Point defects in crystals that contain cadmium: distance to the site's neighbours, substitution energy and change in volume per atom

Here are calculated values for 14 point defects in crystals that contain cadmium, covering distance to the site's neighbours, substitution energy and change in volume per atom, obtained with PBE using VASP 6.6.1.

```
crystal     crystal structure                      defect  mean distance to neighbours (Å)  substitution energy (eV)  change in volume (%)
Mg3Zn2CdO6               P3m1  Ag-doped, cell of 36 atoms                            2.248                       6.2                   1.6
Cd4Hg2Se5S               P3m1  Bi-doped, cell of 36 atoms                            2.888                       2.4                   1.6
VInCd2As4                 I-4  Mg-doped, cell of 32 atoms                            2.643                      −0.7                  −0.4
CdCu2GeS4              Pmn2_1  Te-doped, cell of 32 atoms                            2.618                       0.9                   2.5
HfAl2CdO6               P-3m1  Zn-doped, cell of 40 atoms                            2.196                      −0.4                  −1.7
Zn2CdO3                  P3m1  Fe-doped, cell of 36 atoms                            1.949                       0.6                   0.0
Li2CdPb               Heusler  In-doped, cell of 32 atoms                            2.996                      −0.1                   0.4
Cd2TeSe                  P3m1   P-doped, cell of 36 atoms                            2.527                       1.4                  −2.0
CdSn5O6                  Pmm2  Bi-doped, cell of 24 atoms                            2.250                       0.8                  −2.0
Ga2CdO4                spinel  In-doped, cell of 28 atoms                            2.193                       0.8                   2.4
ZnCdTeSe                  R3m  As-doped, cell of 28 atoms                            2.556                       1.9                  −0.1
Cd3Se2S                 P-3m1  In-doped, cell of 24 atoms                            2.844                      −0.3                   0.5
AlInCdO4                 Imma  Cu-doped, cell of 28 atoms                            2.161                       1.9                  −1.3
ZnCdTe2                  P3m1  Li-doped, cell of 36 atoms                            2.768                      −0.3                  −0.1
```

Sorting by substitution energy tells little about the change in volume per atom here, as the two do not appear to be related. For the 3 crystals that contain sulfur, the mean change in volume per atom is 1.5 %. The rest of the table averages −0.3 %. For all of these, the defects are neutral and the energies are referenced to atoms exchanged with the pure elements.